# Computed Debye temperature and formation energy across crystals that contain platinum

Table of Debye temperature and formation energy, calculated with PBEsol in the unnamed plane-wave code, covering 17 crystals that contain platinum.

```
crystal,structure,elastic Debye temperature (K),formation energy (eV/atom)
NiPtGe,P4/nmm,250,-0.4186
Ta2PtW,P4/mmm,283,-0.2815
ZrPt8,I4/mmm,296,-0.5129
Ti2GaPt2Sb,I-42d,304,-0.8460
LiPt8,I4/mmm,308,-0.1711
Ni3PtSi4Ge4,I4/mmm,313,-0.3553
Zr4PdPt3Ge4,P-43m,318,-0.9819
PtSbAs,P2_13,322,-0.5059
MgPt2W,P4/mmm,345,-0.5081
CuPtMo2,Pmm2,352,-0.0745
Ti4NiPt3Ge4,P-43m,356,-0.8464
Ti2AlPt,P3m1,364,-0.4526
TiPtMo2,P4_2/mmc,374,-0.3393
Ti2CrPt,Heusler,383,-0.5399
VPdPt,Pmmm,392,-0.4536
Al4NiPtIrRu,Pmmm,421,-0.8350
FeNi6Pt,Fm-3m,457,-0.0593
```

The Debye temperature does not follow the formation energy in any obvious way across these crystals.